Crystals with the spinel structure and their lattice parameter a and density

Below are 10 crystals with the spinel structure. Their lattice parameter a and density were calculated with SevenNet-0. The program was SevenNet. The mean atomic mass comes from the formula alone. No calculation was needed for it.

```
crystal   mean atomic mass (u)    a (Å)  density (g/cm³)
Sc2ZnSe4                  67.3  11.0961             4.58
ZnIn2S4                   60.5  10.7492             4.53
In2NiS4                   59.5  10.5766             4.68
ZnAl2S4                   35.4  10.0916             3.20
Fe2CoO4                   33.5   8.5553             4.98
MgCr2O4                   27.5   8.4823             4.19
Ga2CuO4                   38.1   8.4424             5.89
TiNi2O4                   32.7   8.4180             5.11
MnNi2O4                   33.8   8.3285             5.43
CoNi2O4                   34.3   8.3092             5.56
```

As a rule, a higher density goes with a smaller lattice parameter a in this table. Compare Sc2ZnSe4 with ZnAl2S4. Sc2ZnSe4 has a density of 4.58 g/cm³, ZnAl2S4 one of 3.20 g/cm³. Still, Sc2ZnSe4 has a larger lattice parameter a, with 11.0961 Å against 10.0916 Å. In2NiS4 and MgCr2O4 also depart from the tendency: In2NiS4 has the higher density (4.68 g/cm³ against 4.19 g/cm³), yet its lattice parameter a is larger (10.5766 Å against 8.4823 Å).